### Worked example: mean nearest-neighbour distance and net spin moment per atom of films that contain oxygen

Consider the 9 films that contain oxygen in the table below, whose mean nearest-neighbour distance and net spin moment per atom have been obtained from r2SCAN calculations run in the unnamed code.

| crystal | crystal structure | film | mean nearest-neighbour distance (Å) | net moment per atom (μB) |
|---|---|---|---|---|
| Sr2FeO3(010) | Immm | 7.6 Å | 2.123 | 0.67 |
| GdScO3(11-20) | – | 7 Å, Sc at the surface | 2.061 | 1.40 |
| GdNbO4(101) | I4_1/a | 14.2 Å | 1.942 | 1.17 |
| TaCrO4(110) | I4_1md | 7.0 Å | 1.904 | 0.50 |
| CuWO4(001) | P2/c | 7.5 Å | 1.813 | 0.17 |
| CoAs2O6(11-20) | P-31m | 9.6 Å | 1.809 | 0.33 |
| MgVO3(110) | Cmcm | 18.6 Å | 1.801 | 0.20 |
| Co2As2O7(110) | C2/m | 9.9 Å | 1.747 | 0.55 |
| Ba2CuP2O8(001) | C2/m | 6.6 Å | 1.733 | 0.08 |

The net spin moment per atom ranges from 0.08 μB for Ba2CuP2O8(001) up to 1.40 μB for GdScO3(11-20). As a rule, though not without exceptions, a larger mean nearest-neighbour distance goes together with a larger net spin moment per atom in this table. A case that runs against it is CuWO4(001), whose mean nearest-neighbour distance of 1.813 Å exceeds the 1.747 Å of Co2As2O7(110), while its net spin moment per atom of 0.17 μB is smaller than the value for Co2As2O7(110), 0.55 μB.